Here are 7 films that contain tungsten, each with its mean nearest-neighbour distance, density of states near the Fermi level and work function as calculated by PBEsol. The calculations were run in CP2K.

| crystal | crystal structure | film | mean nearest-neighbour distance (Å) | DOS within 0.2 eV of the Fermi level (states/eV per atom) | work function (eV) |
|---|---|---|---|---|---|
| WB2(10-10) | P6_3/mmc | 7.6 Å | 1.89 | 0.3 | 4.6 |
| Ta2WN3(11-20) | – | 9 Å, W at the surface | 2.13 | 0.4 | 4.8 |
| V2WB3(001) | – | 9 Å, W at the surface | 1.99 | 0.5 | 4.5 |
| CoWP(001) | Pnma | 13.4 Å | 2.24 | 0.7 | 4.4 |
| Re2W5(110) | C2/m | 4.3 Å | 2.49 | 1.0 | 4.7 |
| V3W2(110) | – | 11 Å, W at the surface | 2.56 | 1.0 | 5.2 |
| TaW(010) | Cmme | 4.6 Å | 2.65 | 1.3 | 4.9 |

The density of states near the Fermi level ranges from 0.3 states/eV per atom for WB2(10-10) up to 1.3 states/eV per atom for TaW(010). The density of states near the Fermi level and the mean nearest-neighbour distance are broadly linked, in that crystals with a higher density of states near the Fermi level mostly show a larger mean nearest-neighbour distance. One exception is V2WB3(001). Its density of states near the Fermi level of 0.5 states/eV per atom is higher than the 0.4 states/eV per atom of Ta2WN3(11-20), but its mean nearest-neighbour distance, at 1.99 Å, is smaller than that of Ta2WN3(11-20), at 2.13 Å.